Listed below are 6 crystals of space group Pmmm with their effective hole mass, band gap and effective electron mass. All values were calculated with LDA, using SIESTA 5.4.2. The structures used here were relaxed in advance at the PBEsol level.

```
crystal	hole mass (mₑ)	band gap (eV)	electron mass (mₑ)
GeSn3O8	1.53	0.4	0.2
Cs2Pb2Br3Cl3	0.15	1.4	0.2
HfSnO4	1.68	1.7	0.3
HfSiGe2O8	1.76	1.3	0.3
SrHfTiPbO6	0.48	2.2	0.7
ZrHfO4	1.93	3.4	0.7
```

At the top of the range in band gap stands ZrHfO4, with 3.4 eV. At the bottom stands GeSn3O8, with 0.4 eV. A larger band gap tends to go with a larger effective electron mass, though not in every case. Cs2Pb2Br3Cl3 and HfSiGe2O8 are an exception. The band gap of Cs2Pb2Br3Cl3, 1.4 eV, exceeds that of HfSiGe2O8, 1.3 eV, yet the effective electron mass of Cs2Pb2Br3Cl3 is smaller: 0.2 mₑ against 0.3 mₑ.